Band gaps of crystals that contain tellurium

Calculated data: band gaps of 12 crystals that contain tellurium. Method: WC. Program: GPAW. Relaxation of the structures was done earlier, with LDA. Mean atomic mass does not depend on the calculations. The formula fixes it.

```
crystal       structure  mean atomic mass (u)  band gap (eV)
ZnCd3TeSe3          R3m                  95.9          0.565
Cd3SiTe            Pmmm                  98.6          0.000
ZnCd3Te3Se          R3m                 108.0          0.663
Zn2TeSe            P3m1                  84.3          0.521
Hg3SiTe            Pmmm                 151.5          0.000
ZnCd3Te4          P-43m                 114.1          0.855
Cs4WTeO6             P3                  78.3          2.196
Mg3SiTe            Pmmm                  45.7          0.000
ZnCd2Te2Se         Imm2                 104.1          0.613
Zn2Hg2Te2SeS       Pmm2                 112.3          0.000
Li2TeO3              Cc                  31.6          2.664
Zn3SiTe            Pmmm                  70.4          0.000
```

Mean atomic mass says little about band gap in this set. No clear pattern shows. The 4 crystals that contain silicon have a mean band gap of 0.000 eV. The others have a mean band gap of 1.010 eV.